**Computed density and mean nearest-neighbour distance of crystals of space group Imm2**

Below you find the density and mean nearest-neighbour distance for 6 crystals of space group Imm2. The numbers are calculated values. We used PW91 in SIESTA. No calculation is behind the mean atomic mass. You can read it off the formula.

```
crystal	density (g/cm³)	mean atomic mass (u)	mean nearest-neighbour distance (Å)
TaNbBi2	12.137	173	2.9028
ZrTaAlC3	8.069	56	2.2178
In3AsP2	4.782	80	2.6086
Ga7As2P3N2	4.735	54	2.2758
Ga3AsP2	4.318	58	2.4145
Al3AsP2	2.735	36	2.4108
```

The mean nearest-neighbour distance spans a range from 2.2178 Å for ZrTaAlC3 to 2.9028 Å for TaNbBi2. In most cases a higher mean atomic mass goes with a larger mean nearest-neighbour distance. Compare ZrTaAlC3 with Al3AsP2. The mean atomic mass is 56 u for ZrTaAlC3 and 36 u for Al3AsP2. By the tendency, you would expect the opposite of what we find: the mean nearest-neighbour distance of ZrTaAlC3 is smaller, 2.2178 Å against 2.4108 Å. Going down a group gives the series Al3AsP2 2.4108 Å, Ga3AsP2 2.4145 Å, In3AsP2 2.6086 Å. The mean nearest-neighbour distance rises from each member to the next.